The following table gathers calculated density of states near the Fermi level, density, Fermi velocity and volume per atom for 16 crystals that contain aluminium. The calculations were performed in VASP at the PBE+rVV10L level.

| crystal | DOS within 0.2 eV of the Fermi level (states/eV per atom) | density (g/cm³) | mean Fermi velocity (×10⁵ m/s) | volume per atom (Å³) |
|---|---|---|---|---|
| AlSb (Pmmn) | 0.4 | 5.13 | 8.8 | 24.067 |
| GaAlSb2 (C222) | 0.4 | 5.97 | 10.2 | 23.659 |
| CaAlSi (P-6m2) | 0.3 | 2.38 | 6.5 | 22.134 |
| Al2Pt (antifluorite) | 0.4 | 7.92 | 9.9 | 17.396 |
| AlAg (R-3m) | 0.4 | 6.70 | 9.6 | 16.699 |
| AlAg (Pmmn) | 0.2 | 6.75 | 9.3 | 16.596 |
| TiAl (P4/mmm) | 0.9 | 3.86 | 3.7 | 16.110 |
| Ti2AlPt (P3m1) | 0.8 | 8.19 | 2.5 | 16.107 |
| TaAl3 (I4/mmm) | 0.2 | 6.85 | 3.4 | 15.864 |
| Ti2AlRu (P3m1) | 0.9 | 5.89 | 2.6 | 15.778 |
| Ti2AlCu (P3m1) | 0.6 | 4.97 | 2.6 | 15.548 |
| AlIr (R-3m) | 0.5 | 12.76 | 6.8 | 14.267 |
| AlRu (R-3m) | 0.7 | 7.55 | 4.2 | 14.073 |
| AlCu (R-3m) | 0.3 | 5.49 | 9.4 | 13.690 |
| AlCu (Pmmn) | 0.3 | 5.53 | 8.0 | 13.584 |
| AlRu (CsCl type) | 0.8 | 7.90 | 5.5 | 13.458 |

As far as these crystals are concerned, the density and the volume per atom seem to vary independently. In g/cm³, the density is 1.6605 times the ratio of the mean atomic mass in u to the volume per atom in Å³. Consider GaAlSb2 and Ti2AlRu. Their densities are nearly equal, 5.97 g/cm³ against 5.89 g/cm³, whereas their volumes per atom, 23.659 Å³ against 15.778 Å³, are not. At 12.76 g/cm³, the density of AlIr is the highest in the table, whereas that of CaAlSi, at 2.38 g/cm³, is the lowest.